I ran PBEsol calculations in VASP for 12 point defects in crystals that contain hydrogen, and the table gives the maximum shift of a host atom, outward shift of the neighbours, defect formation energy and gap between filled and empty levels that came out of them.

```
crystal       crystal structure                                                                 defect  max. shift of a host atom (Å)  mean outward shift of neighbours (Å)  defect formation energy (eV)  gap between filled and empty levels (eV)
MgH4C4O4                     C2                              O vacancy (site 2 of 2), cell of 25 atoms                            0.9                                 -0.44                          4.96                                     2.528
CaMg3H8                    Immm                             Mg vacancy (site 2 of 2), cell of 23 atoms                            0.8                                 -0.15                          3.08                                     1.699
Cu4HN                     P-42m   H vacancy, +1.2% biaxial strain in the (001) plane, cell of 23 atoms                            0.1                                 -0.13                          0.19                                     0.000
CuPb2H4Cl2O4               P4mm                             Cl vacancy (4-fold site), cell of 25 atoms                            0.1                                 -0.04                          2.71                                     0.000
MgMoH2O5                    P-1                                           Mg vacancy, cell of 35 atoms                            2.0                                  0.00                          8.70                                     3.058
CsKH2F4                    I422  Cs vacancy, +1.6% biaxial strain in the (001) plane, cell of 31 atoms                            1.3                                  0.02                          6.34                                     0.000
YH2Cl                    P6/mmm                                           Cl vacancy, cell of 31 atoms                            0.2                                  0.08                          4.06                                     0.000
KH2Br3O                      Pc                                            K vacancy, cell of 27 atoms                            1.1                                  0.10                          4.68                                     0.000
Ca2HN                     P-3m1                                            N vacancy, cell of 35 atoms                            0.1                                  0.12                          3.24                                     0.000
MnH4Cl2O2                  C2/m                                            H vacancy, cell of 35 atoms                            0.4                                  0.14                          1.31                                     0.391
CsRbH2                   P4/mmm                                           Rb vacancy, cell of 31 atoms                            0.4                                  0.16                          2.12                                     0.000
CaH2CClO3                  C2/m                                           Cl vacancy, cell of 31 atoms                            0.3                                  0.16                          3.62                                     0.000
```

As a tendency, the maximum shift of a host atom and the defect formation energy rise together in this table. The tendency does not hold for the H vacancy in MnH4Cl2O2 and the N vacancy in Ca2HN. The maximum shift of a host atom of the H vacancy in MnH4Cl2O2 is 0.4 Å and that of the N vacancy in Ca2HN is 0.1 Å, but the defect formation energy of the H vacancy in MnH4Cl2O2, 1.31 eV, is lower than the 3.24 eV of the N vacancy in Ca2HN.